## Results for crystals that contain gold: volume per atom, formation energy and density

The table lists the volume per atom, formation energy and density of 13 crystals that contain gold, calculated with r2SCAN in VASP 6.6.1. The column for mean atomic mass is derived from the formula alone.

```
crystal     structure  volume per atom (Å³)  formation energy (eV/atom)  mean atomic mass (u)  density (g/cm³)
InAuO2           R-3m                  14.8                     −1.1963                  85.9            9.629
LaAu             Cmcm                  27.7                     −0.9233                 167.9           10.074
Ba2AuSbTe4       Pmmm                  37.7                     −0.8197                 138.0            6.084
AlAuS2          P-3m1                  17.5                     −0.4898                  72.0            6.815
AlAuHg2S4       I-42m                  23.4                     −0.4567                  94.2            6.696
LiAuSb         P4/nmm                  22.4                     −0.2388                 108.6            8.039
Ni2AuSn3     P6_3/mmc                  18.7                     −0.2079                 111.7            9.928
Au3Pb            Pmmn                  21.3                     −0.0361                 199.5           15.566
AgAu2Sn2         P3m1                  22.3                     −0.0355                 147.8           10.991
InCuAu          P-6m2                  17.3                     −0.0202                 125.1           11.979
CuAu3Sb4         P2/m                  22.6                      0.0102                 142.7           10.474
Ag5AuSn6        P-3m1                  23.1                      0.0423                 120.7            8.682
Al6AuSn        P4/nmm                  17.4                      0.0700                  59.7            5.697
```

- The highest density in the table belongs to Au3Pb (15.566 g/cm³), the lowest to Al6AuSn (5.697 g/cm³).
- Crystals with a higher density mostly have a higher mean atomic mass as well, though not without exception.
- Against this tendency, InAuO2 combines a higher density than Ba2AuSbTe4 (9.629 g/cm³ against 6.084 g/cm³) with a mean atomic mass that is lower (85.9 u against 138.0 u).
- The atoms of Ba2AuSbTe4 take up more room than those of InAuO2, with 37.7 Å³ against 14.8 Å³ per atom. That is why it is less dense despite its heavier atoms, since density is mean atomic mass over volume per atom.
- LaAu and Ni2AuSn3 have nearly the same density, 10.074 g/cm³ and 9.928 g/cm³, but clearly different mean atomic mass: 167.9 u against 111.7 u.